The net spin moments per atom of crystals that contain magnesium as calculated

The table below lists the net spin moments per atom of 10 crystals that contain magnesium, as I calculated them with LDA in CP2K 2026.2. The structures used here were relaxed beforehand with r2SCAN. Unlike the other columns, the mean atomic mass comes from the formula, not from the calculations.

```json
[
  {"crystal": "MgMn6Sn6", "structure": "P6/mmm", "net moment per atom (μB)": 1.41, "mean atomic mass (u)": 82.0},
  {"crystal": "MgMn6GeSn5", "structure": "P6mm", "net moment per atom (μB)": 1.39, "mean atomic mass (u)": 78.5},
  {"crystal": "MgMn6Ge3Sn3", "structure": "P-6m2", "net moment per atom (μB)": 1.14, "mean atomic mass (u)": 71.4},
  {"crystal": "MgMn6Ge5Sn", "structure": "P-6m2", "net moment per atom (μB)": 1.02, "mean atomic mass (u)": 64.3},
  {"crystal": "MgMn6Ge6", "structure": "P6/mmm", "net moment per atom (μB)": 0.99, "mean atomic mass (u)": 60.7},
  {"crystal": "Mg2ZnNiO4", "structure": "Pm", "net moment per atom (μB)": 0.25, "mean atomic mass (u)": 29.6},
  {"crystal": "MgMn2O4", "structure": "I4_1/a", "net moment per atom (μB)": 1.14, "mean atomic mass (u)": 28.3},
  {"crystal": "MgMnO2", "structure": "C2/m", "net moment per atom (μB)": 0.00, "mean atomic mass (u)": 27.8},
  {"crystal": "K2MgNiF6", "structure": "P4/mmm", "net moment per atom (μB)": 0.20, "mean atomic mass (u)": 27.5},
  {"crystal": "MgCr2O4", "structure": "I4_1/amd", "net moment per atom (μB)": 0.00, "mean atomic mass (u)": 27.5}
]
```

The net spin moment per atom tends to grow with the mean atomic mass, with some exceptions. One deviation concerns MgMn6Ge6 and MgMn2O4: with 60.7 u against 28.3 u, MgMn6Ge6 has the higher mean atomic mass, yet its net spin moment per atom, 0.99 μB, is smaller than the 1.14 μB of MgMn2O4.

The crystals MgMn2O4 and MgMnO2 have nearly the same mean atomic mass (28.3 u and 27.8 u), but their net spin moment per atom differs clearly: 1.14 μB against 0.00 μB. Separating out the 7 crystals that contain manganese gives a mean net spin moment per atom of 1.01 μB for them and 0.15 μB for the rest.